Listed here are 7 crystals of space group Amm2 that contain oxygen with their minimum direct gap and lattice parameter b. The values come from calculations with MS2, run in VASP 6.6.1. The mean atomic mass is not a calculated result. It follows from the chemical formula.

| crystal | mean atomic mass (u) | minimum direct gap (eV) | b (Å) |
|---|---|---|---|
| CaTiO3 | 27.2 | 2.877 | 5.46 |
| ScNbPb2O6 | 64.8 | 2.873 | 5.83 |
| KNbO3 | 36.0 | 2.819 | 5.74 |
| TiGeO3 | 33.7 | 2.422 | 5.50 |
| BaTiO3 | 46.6 | 2.270 | 5.66 |
| Sr2TiPbO6 | 52.6 | 1.821 | 5.85 |
| TiSnO3 | 42.9 | 1.802 | 5.58 |

- In this set the lattice parameter b is largest for Sr2TiPbO6 (5.85 Å) and smallest for CaTiO3 (5.46 Å).
- The lattice parameter b and the mean atomic mass mostly rise together in this table.
- KNbO3 runs against this tendency: its lattice parameter b of 5.74 Å is larger than that of BaTiO3 (5.66 Å), yet its mean atomic mass, 36.0 u, is lower than the 46.6 u of BaTiO3.